# Computed mean nearest-neighbour distance and surface energy of films with (10-10) faces that contain carbon

This table records the calculated mean nearest-neighbour distance and surface energy for 19 films with (10-10) faces that contain carbon. All calculations were done with PET-OMat-S in UPET 0.3.1.

```
crystal            crystal structure    film  mean nearest-neighbour distance (Å)  surface energy (J/m²)
Cs3NbAl2C3(10-10)              P-62m   5.4 Å                                 2.40                    0.4
Hf2TiC3(10-10)                 P-3m1   8.3 Å                                 2.13                    3.5
TiNbAlC(10-10)                 P-3m1  10.6 Å                                 2.29                    2.6
Hf3CN2(10-10)                  P-3m1  11.2 Å                                 2.17                    2.5
TaVC2(10-10)                    R-3m   3.6 Å                                 2.06                    2.6
Ti3CN2(10-10)                  P-3m1   5.2 Å                                 1.94                    3.0
ZrTaC2(10-10)                   R-3m   3.7 Å                                 2.14                    2.7
Zr2HfCN2(10-10)                P-3m1  11.2 Å                                 2.19                    2.5
TaC(10-10)                    P6_3mc   8.8 Å                                 2.05                    1.8
Ta2VC3(10-10)                  P-3m1   8.1 Å                                 2.05                    3.0
Ta2NbC3(10-10)                 P-3m1   8.2 Å                                 2.10                    3.0
Ti4Al2CN(10-10)                P-3m1   7.8 Å                                 2.23                    2.4
SiC(10-10)                 NiAs type   4.9 Å                                 1.96                    2.4
VAlC2(10-10)                  P6_3mc  14.3 Å                                 1.93                    1.7
Hf2TiCN2(10-10)                P-3m1   5.5 Å                                 2.04                    2.6
WMoC2(10-10)                   P-3m1   5.1 Å                                 2.12                    2.2
Zr2CN(10-10)                    R-3m   5.7 Å                                 2.11                    2.9
V3CN2(10-10)                   P-3m1   5.1 Å                                 1.88                    2.1
ScVC2(10-10)                    R-3m   4.4 Å                                 1.90                    2.7
```

Of the crystals in the table, Hf2TiC3(10-10) had the highest surface energy, at 3.5 J/m², and Cs3NbAl2C3(10-10) the lowest surface energy, at 0.4 J/m². Comparing the mean nearest-neighbour distance with the surface energy gave no clear pattern for the crystals in the table. Among the crystals in the table, 4 contain aluminium. Their mean surface energy came to 1.8 J/m², while the remaining crystals averaged 2.6 J/m². Ti3CN2(10-10) and VAlC2(10-10) had nearly the same mean nearest-neighbour distance (1.94 Å and 1.93 Å) but a clearly different surface energy: 3.0 J/m² against 1.7 J/m².